### Ionisation energy and band gap of sheets that contain hafnium

Using Quantum ESPRESSO at the LDA level, we obtain the ionisation energy and band gap for 16 sheets that contain hafnium. The table below summarizes them. The geometries rest on PBE+D3(BJ), with which we relax each crystal before the calculations reported here.

\begin{tabular}{lrrr}
\hline
crystal & form & ionisation energy (eV) & band gap (eV) \\
\hline
ZrHf2S6 & 2 layers & 6.5 & 0.963 \\
HfPtS4 & single layer & 6.2 & 0.739 \\
HfS2 & 5 layers & 6.4 & 0.909 \\
Zr3HfSe8 & 3 layers & 5.7 & 0.176 \\
Hf3TeSe5 & single layer & 5.4 & 0.274 \\
HfNCl & 2 layers & 6.4 & 2.142 \\
HfIN & 3 layers & 5.2 & 0.857 \\
ZrHfSe4 & 2 layers & 5.7 & 0.240 \\
HfSe2 & 5 layers & 5.7 & 0.282 \\
HfCdCl6 & single layer & 8.1 & 3.515 \\
HfSeS & 2 layers & 5.9 & 0.561 \\
ZrHfS4 & 4 layers & 6.5 & 0.849 \\
HfBrN & 3 layers & 6.3 & 1.842 \\
ZrHf2Se6 & 2 layers & 5.7 & 0.291 \\
ZrHf3Se4S4 & 2 layers & 6.0 & 0.443 \\
HfTiS4 & single layer & 6.2 & 0.289 \\
\hline
\end{tabular}

For the ionisation energy, HfCdCl6 marks the upper end of the table at 8.1 eV, and HfIN marks the lower end at 5.2 eV. On the whole, the ionisation energy grows with the band gap, although the trend admits exceptions. One exception concerns HfIN and HfTiS4: HfIN has the larger band gap, 0.857 eV compared with 0.289 eV, but its ionisation energy, 5.2 eV, is lower than the 6.2 eV of HfTiS4.